For 8 films with (11-20) faces we list here the surface energy and mean nearest-neighbour distance, which were obtained from calculations with SevenNet-0, carried out in SevenNet 0.13.0.

| crystal | crystal structure | film | surface energy (J/m²) | mean nearest-neighbour distance (Å) |
|---|---|---|---|---|
| Ga3InP4(11-20) | P3m1 | 9.9 Å | 0.55 | 2.381 |
| AlGa3AsP3(11-20) | R3m | 7.8 Å | 0.68 | 2.356 |
| NiSe(11-20) | R3m | 9.8 Å | 0.27 | 2.336 |
| MoN(11-20) | WC type | 10.1 Å | 1.16 | 2.121 |
| TiMoC2(11-20) | R-3m | 7.6 Å | 2.64 | 2.096 |
| TaNbC2(11-20) | P-6m2 | 7.4 Å | 2.04 | 2.079 |
| GaAl3N4(11-20) | R-3m | 7.3 Å | 2.82 | 1.972 |
| TiB2(11-20) | P6/mmm | 7.5 Å | 3.34 | 1.937 |

A tendency can be seen between the two properties, in that a larger mean nearest-neighbour distance usually comes with a lower surface energy. A departure from this tendency is seen for Ga3InP4(11-20) and NiSe(11-20). Of the two, Ga3InP4(11-20) has the larger mean nearest-neighbour distance, 2.381 Å compared with 2.336 Å, whereas its surface energy, 0.55 J/m², is higher than the 0.27 J/m² of NiSe(11-20). The mean nearest-neighbour distances range from 1.937 Å for TiB2(11-20) up to 2.381 Å for Ga3InP4(11-20).